Computed lattice parameters b of crystals of space group Pmma that contain iridium

The table lists the lattice parameters b of 9 crystals of space group Pmma that contain iridium, calculated with PBE in VASP 6.6.1. We obtain the mean atomic mass from the formula, not from the calculations.

| crystal | mean atomic mass (u) | b (Å) |
|---|---|---|
| V3Fe2Ir | 76.12 | 2.812 |
| Ta3Ni2Ir | 142.08 | 2.838 |
| IrW | 188.03 | 2.786 |
| V3Pd2Ir | 92.98 | 2.725 |
| HfIrSi2 | 106.72 | 3.607 |
| Ti2NbNiIr2 | 105.30 | 2.915 |
| IrMo | 144.09 | 2.772 |
| Nb3Ni2Ir | 98.05 | 2.824 |
| NbIr | 142.56 | 2.856 |

Across these crystals, the lattice parameter b does not follow the mean atomic mass in any clear way. HfIrSi2 has the largest lattice parameter b in the table, 3.607 Å, and V3Pd2Ir the smallest, 2.725 Å.